**Data on crystals of space group Fm-3m: Poisson's ratio, volume per atom, density and shear modulus**

Calculations with PET-OMat-S in UPET provided the Poisson's ratio, volume per atom, density and shear modulus for the 7 crystals of space group Fm-3m in the following table.

| crystal | Poisson's ratio | volume per atom (Å³) | density (g/cm³) | shear modulus (GPa) |
|---|---|---|---|---|
| GaPb3 | 0.4476 | 29.6 | 9.71 | 4.06 |
| Na3Au | 0.3763 | 25.1 | 4.40 | 5.16 |
| K2ReCl6 | 0.2952 | 28.3 | 3.11 | 5.43 |
| Li3Zn | 0.3449 | 16.3 | 2.19 | 7.75 |
| InW3 | 0.4216 | 17.2 | 16.12 | 37.02 |
| CuPt7 | 0.3829 | 15.2 | 19.55 | 54.97 |
| Pd7W | 0.3326 | 15.2 | 12.68 | 74.28 |

There is a tendency for the volume per atom to be smaller where the shear modulus is higher. For K2ReCl6 and Na3Au, the tendency is reversed. Although K2ReCl6 has the higher shear modulus (5.43 GPa against 5.16 GPa), its volume per atom of 28.3 Å³ is larger than that of Na3Au, 25.1 Å³.